Computed mean nearest-neighbour distance, effective electron mass and formation energy: crystals of space group P1 that contain oxygen

We calculated the mean nearest-neighbour distance, effective electron mass and formation energy for 18 crystals of space group P1 that contain oxygen and collected the results in the table below. The method was r2SCAN, and the program was the unnamed code. The mean atomic mass depended only on the formula, so it was not part of the calculated results.

| crystal | mean nearest-neighbour distance (Å) | electron mass (mₑ) | formation energy (eV/atom) | mean atomic mass (u) |
|---|---|---|---|---|
| Cs3KTl4O4 | 2.52 | 0.453 | -1.082 | 109.9 |
| CsK3Tl4O4 | 2.47 | 0.438 | -1.084 | 94.3 |
| Na2H6SeSO10 | 1.34 | 0.804 | -1.283 | 16.2 |
| MgZnSn6O8 | 2.09 | 0.509 | -1.481 | 58.1 |
| Li8SeS3O16 | 1.63 | 1.487 | -1.926 | 17.4 |
| HfSiGe4Sn2O16 | 1.76 | 0.569 | -2.023 | 41.3 |
| Si2GeSnO8 | 1.68 | 0.611 | -2.296 | 31.3 |
| Al4Ga4SiGe3O20 | 1.77 | 0.383 | -2.468 | 29.8 |
| Si3SnO8 | 1.64 | 0.853 | -2.565 | 27.6 |
| TiSiSnO6 | 1.71 | 1.213 | -2.568 | 32.3 |
| ZrSi3Ge2O12 | 1.66 | 0.590 | -2.652 | 28.5 |
| Al4Ga4Si3GeO20 | 1.73 | 0.419 | -2.694 | 27.0 |
| ScAlGa2O6 | 1.85 | 0.367 | -2.766 | 30.7 |
| Ta5NbO15 | 1.93 | 2.750 | -2.998 | 58.9 |
| YAl6InO12 | 1.82 | 0.393 | -3.091 | 27.9 |
| YAl6GaO12 | 1.81 | 0.388 | -3.135 | 25.6 |
| LaYSiGeO7 | 1.79 | 0.510 | -3.139 | 40.0 |
| YScSiGeO7 | 1.76 | 0.533 | -3.141 | 31.5 |

As a rule, a higher mean atomic mass went along with a larger mean nearest-neighbour distance in this table. The rule was a tendency, and it had exceptions. The trend breaks for Si2GeSnO8 and YAl6GaO12. Although the mean atomic mass of Si2GeSnO8 is higher (31.3 u, compared with 25.6 u for YAl6GaO12), the mean nearest-neighbour distance of Si2GeSnO8 is smaller (1.68 Å, compared with 1.81 Å). Likewise, TiSiSnO6 had a higher mean atomic mass than YAl6InO12 (32.3 u versus 27.9 u). Its mean nearest-neighbour distance, however, was smaller: we obtained 1.71 Å for TiSiSnO6 and 1.82 Å for YAl6InO12. Of all the crystals, Cs3KTl4O4 had the largest mean nearest-neighbour distance (2.52 Å), while Na2H6SeSO10 had the smallest (1.34 Å).